Volume per atom and density of crystals of space group Pm

For 9 crystals of space group Pm, the volume per atom and density were calculated with rigid-ion Morse in LAMMPS and are given in the table. Unlike the other values, the mean atomic mass is obtained from the formula alone.

```
crystal     mean atomic mass (u)  volume per atom (Å³)  density (g/cm³)
Mg3CoO4                       24                 12.04              3.4
ZrTi3O8                       30                 17.71              2.8
MgZnO2                        30                 11.89              4.3
SiGe2SnO8                     35                  9.73              6.0
Mg3ZnSn2O8                    36                 11.12              5.4
Zn3CoO4                       40                 11.71              5.7
MgZn3Sn2O8                    42                 11.37              6.1
MgZnSn2O6                     42                 11.65              6.0
ZrGeSn2O8                     44                 11.51              6.4
```

Crystals with a higher density tend to have a smaller volume per atom. MgZnSn2O6 does not follow this tendency. Compared with Mg3ZnSn2O8, it has the higher density (6.0 g/cm³ against 5.4 g/cm³), but the larger volume per atom (11.65 Å³ against 11.12 Å³). A mean atomic mass of 42 u is found for MgZnSn2O6, compared with 36 u for Mg3ZnSn2O8. This difference outweighs the larger volume per atom of MgZnSn2O6, and so MgZnSn2O6 is the denser of the two. A mean volume per atom of 11.08 Å³ is found for the 5 crystals that contain tin, compared with 13.34 Å³ for the rest.

No statement on whether these crystals can be made is implied by the calculations. Some of them have not been made and exist only on paper.